Crystals with the rock-salt structure that contain phosphorus: transverse speed of sound, volume per atom and elastic constant C11

This file covers 8 crystals with the rock-salt structure that contain phosphorus. Their transverse speed of sound, volume per atom and elastic constant C11 are results of calculations with PET-OMAD-S in UPET, not measured values.

| crystal | transverse speed of sound (km/s) | volume per atom (Å³) | C11 (GPa) |
|---|---|---|---|
| TaP | 2.395 | 15.78 | 401.12 |
| InP | 2.523 | 20.36 | 171.39 |
| HfP | 2.552 | 17.41 | 366.44 |
| SnP | 2.701 | 20.92 | 175.25 |
| ZrP | 3.234 | 17.92 | 332.32 |
| YP | 3.561 | 21.98 | 220.32 |
| ScP | 4.150 | 18.05 | 239.33 |
| TiP | 4.152 | 14.97 | 328.54 |

TaP shows the highest elastic constant C11 in the set, 401.12 GPa, while InP shows the lowest, 171.39 GPa. In general, a higher elastic constant C11 is accompanied by a smaller volume per atom, with some exceptions. One case that departs from this is HfP, whose elastic constant C11 of 366.44 GPa exceeds the 328.54 GPa of TiP, while its volume per atom of 17.41 Å³ is larger than the 14.97 Å³ of TiP. Another exception is found for YP and InP. Of the two, YP has the higher elastic constant C11, at 220.32 GPa against 171.39 GPa, while its volume per atom (21.98 Å³) is larger than that of InP (20.36 Å³). Along the series TiP 328.54 GPa, ZrP 332.32 GPa, HfP 366.44 GPa, in which one element is replaced by the next one down its group, the elastic constant C11 increases at each step.